Table of distance to the site's neighbours and density of states near the Fermi level for point defects in crystals that contain selenium

The following data cover 10 point defects in crystals that contain selenium. Their distance to the site's neighbours and density of states near the Fermi level were calculated with r2SCAN, using the unnamed code.

```
crystal	crystal structure	defect	mean distance to neighbours (Å)	DOS within 0.4 eV of the Fermi level (states/eV per atom)
Ni3Se4	C2/m	6.25% S	2.39	0.61
Ti2TaSe6	–	8.33% P, sheet	2.39	0.36
PdSe2	Pa-3	Cu-doped, cell of 24 atoms	2.61	0.54
TaMo3Se8	–	Sb-doped, sheet, cell of 36 atoms	2.71	0.30
Ti5Se4	I4/m	I-doped, cell of 27 atoms	2.79	0.72
Sn5Se7	C2/m	20% Bi	2.84	0.29
Cu3SbSe4	I-42m	8.33% Pb	2.88	0.40
Sn4TeSe2S5	Cm	Bi-doped, cell of 24 atoms	2.88	0.19
Mg4CdTe4Se	R-3m	6.25% Sb	3.04	0.09
TaSn2Se3S3	–	I-doped, sheet, cell of 27 atoms	3.12	0.25
```

The density of states near the Fermi level ranges from 0.09 states/eV per atom for Mg4CdTe4Se with 6.25% Sb to 0.72 states/eV per atom for I-doped Ti5Se4. The densities of states near the Fermi level and distances to the site's neighbours broadly run in opposite directions: crystals with a higher density of states near the Fermi level mostly show a smaller distance to the site's neighbours. I-doped Ti5Se4 is an exception: its density of states near the Fermi level is higher than that of Ti2TaSe6 with 8.33% P (0.72 states/eV per atom against 0.36 states/eV per atom), yet its distance to the site's neighbours is larger (2.79 Å against 2.39 Å). For the 3 crystals that contain tin, the density of states near the Fermi level averages 0.24 states/eV per atom. The remaining entries average 0.43 states/eV per atom.